Computed surface energy, work function and density of states near the Fermi level for films with (0001) faces

Here we have 6 films with (0001) faces. For each one, the surface energy, work function and density of states near the Fermi level were calculated with PBEsol in VASP.

```
crystal        crystal structure    film  surface energy (J/m²)  work function (eV)  DOS within 0.2 eV of the Fermi level (states/eV per atom)
LiZn3(0001)             P6_3/mmc   8.6 Å                    0.9                 4.2                                                        0.3
Mg3Ag(0001)             P6_3/mmc   4.9 Å                    0.8                 3.8                                                        0.6
Ta2Co9W(0001)               R-3m  18.4 Å                    3.1                 5.0                                                        1.2
Zr(0001)                     hcp   7.7 Å                    1.7                 4.3                                                        1.6
Rh(0001)                     hcp  13.2 Å                    2.4                 5.4                                                        1.8
Pd(0001)                P6_3/mmc  15.8 Å                    1.6                 5.4                                                        2.2
```

The work function and the density of states near the Fermi level tend to move together. A larger work function usually comes with a higher density of states near the Fermi level. There can be exceptions. Not every pair follows this. For LiZn3(0001), the work function is 4.2 eV, above the 3.8 eV of Mg3Ag(0001). But the density of states near the Fermi level of LiZn3(0001) is 0.3 states/eV per atom, which is lower than the 0.6 states/eV per atom of Mg3Ag(0001).